Below are 12 crystals that contain caesium. Their band gap and volume per atom come from PBE calculations carried out in the unnamed code.

| crystal | structure | band gap (eV) | volume per atom (Å³) |
|---|---|---|---|
| Cs2Te | P6_3/mmc | 1.653 | 50.562 |
| CsMnAs2Te7 | C2 | 0.000 | 40.768 |
| Cs2RbPb3I9 | P-3m1 | 1.478 | 52.165 |
| CsYCd8 | C2/m | 0.000 | 33.000 |
| CsCdF3 | cubic perovskite | 3.279 | 18.890 |
| CsScW2O8 | P-3m1 | 4.099 | 21.211 |
| Cs4NbBiBr9Cl3 | Cm | 0.502 | 40.693 |
| Cs2O | P6_3/mmc | 0.750 | 32.479 |
| Cs3K9In2As6 | Pm | 0.205 | 36.494 |
| CsS2O6 | Fd-3m | 0.000 | 11.451 |
| Cs9K3In2As6 | Pm | 0.400 | 41.782 |
| CsPbF3 | cubic perovskite | 2.963 | 23.617 |

Averaged over the 3 crystals that contain arsenic, the band gap is 0.202 eV. For the remaining crystals the mean is 1.636 eV. No clear link between band gap and volume per atom can be seen in these values.